# How crystals that contain silver compare in bulk modulus and density of states near the Fermi level

Here are 10 crystals that contain silver, each with its bulk modulus and density of states near the Fermi level. The numbers come from calculations with PBEsol, run in the unnamed code.

| crystal | bulk modulus (GPa) | DOS within 0.2 eV of the Fermi level (states/eV per atom) |
|---|---|---|
| AgAu2Pt3 (Amm2) | 216 | 0.5 |
| Ag2Au7 (P-31m) | 163 | 0.3 |
| ZnCuAgPt (Pmm2) | 162 | 0.3 |
| AlAg8 (I4/mmm) | 120 | 0.3 |
| ZrAg (P4/mmm) | 115 | 0.9 |
| ZrAg (R-3m) | 104 | 1.0 |
| CdAg (CsCl type) | 98 | 0.2 |
| NiCuAg2Sn4 (C2/m) | 88 | 0.4 |
| InAgS2 (R-3m) | 83 | 0.2 |
| Y3Zn2Ag (P4/mmm) | 69 | 0.9 |

The bulk modulus is highest for AgAu2Pt3 (216 GPa) and lowest for Y3Zn2Ag (69 GPa). Sorting the crystals by bulk modulus does not sort them by density of states near the Fermi level in any recognisable way.